This table covers 15 films that contain lanthanum. Their electron affinity and band gap were calculated with PBEsol using VASP.

| crystal | crystal structure | film | electron affinity (eV) | band gap (eV) |
|---|---|---|---|---|
| LaYO3(11-20) | P3m1 | 5.7 Å | 1.324 | 2.565 |
| CaLaAlO4(100) | I4mm | 9.3 Å | 1.624 | 2.749 |
| La2YCu3O6(110) | C2/m | 7.2 Å | 1.707 | 2.311 |
| KLaTiO4(100) | P4/nmm | 5.7 Å | 1.945 | 2.351 |
| La2SeO2(11-20) | P-3m1 | 6.1 Å | 2.012 | 1.989 |
| La2FeS2O2(010) | C2/m | 5.8 Å | 2.095 | 0.189 |
| LaCN2Cl(010) | P2_1/m | 8.0 Å | 2.337 | 3.259 |
| La2BiN(100) | P4/nmm | 4.8 Å | 2.427 | 0.627 |
| LaNbO4(001) | I4_1/a | 5.7 Å | 2.632 | 4.169 |
| LaBO3(010) | Pnma | 5.1 Å | 2.655 | 3.628 |
| LaCuSO(100) | P4/nmm | 5.9 Å | 2.758 | 0.890 |
| Ba2LaTaO6(010) | C2/m | 9.1 Å | 2.928 | 2.120 |
| LaCl3(0001) | P6_3/m | 8.6 Å | 3.115 | 3.940 |
| LaAlH6(11-20) | R-3m | 16.1 Å | 3.252 | 2.064 |
| La2ZnNiO6(11-20) | R-3 | 11.0 Å | 5.584 | 0.520 |

In this set the electron affinity is largest for La2ZnNiO6(11-20) (5.584 eV) and smallest for LaYO3(11-20) (1.324 eV). In this set, the electron affinity does not follow the band gap in any recognizable way.